### Computed density and volume per atom for crystals of space group P-6m2

This table contains density and volume per atom of 13 crystals of space group P-6m2, computed at the r2SCAN level with GPAW.

| crystal | density (g/cm³) | volume per atom (Å³) |
|---|---|---|
| Ca7La | 2.048 | 42.51 |
| Cs2ZrPCl | 3.449 | 40.78 |
| Sc2BeP2Se | 2.971 | 22.34 |
| Be3InBi2P | 6.403 | 21.89 |
| KBaGeO3F | 3.503 | 21.40 |
| LuAuSi | 11.599 | 19.09 |
| MgSc2C2 | 2.936 | 15.63 |
| TiTaSi2 | 7.683 | 15.40 |
| RhRu7 | 12.373 | 13.59 |
| HfRu5N6 | 7.891 | 13.47 |
| InBC | 6.225 | 12.24 |
| TaCo4W | 13.726 | 12.11 |
| HfTiN2 | 9.931 | 10.63 |

In general, the density is lower where the volume per atom is larger. Not all crystals follow this pattern. For LuAuSi, the volume per atom is 19.09 Å³ and thus larger than the 12.24 Å³ of InBC, while the density of LuAuSi (11.599 g/cm³) is higher than that of InBC (6.225 g/cm³). LuAuSi is denser than InBC although its volume per atom is larger. This is explained by its heavier atoms: the mean atomic mass is 133 u for LuAuSi against 46 u for InBC. Since density is mean atomic mass divided by volume per atom, the heavier atoms outweigh the larger volume. Averaged over the 3 crystals that contain phosphorus, the density is 4.274 g/cm³. The remaining crystals average 7.792 g/cm³. At the top of the range in density stands TaCo4W with 13.726 g/cm³. At the bottom stands Ca7La with 2.048 g/cm³.